The table below lists the volume per atom and density of 6 crystals of space group Pm-3m, all calculated with TPSS in VASP.

```
crystal  volume per atom (Å³)  density (g/cm³)
Ca3GaO                  22.10             3.10
YB6                      9.78             3.73
Ba3GaO                  31.82             5.20
TaNb3C4                 11.39             9.26
YGa6                    28.89             4.16
Pb4SeS3                 27.42             7.60
```

Comparing the density with the volume per atom, no clear trend emerges across these crystals. Throughout, the density is calculated as the mean atomic mass over the volume per atom. For masses in u and volumes in Å³, a factor of 1.6605 converts this to g/cm³. The mean density is 4.15 g/cm³ among the 3 entries that contain gallium and 6.86 g/cm³ among those that do not.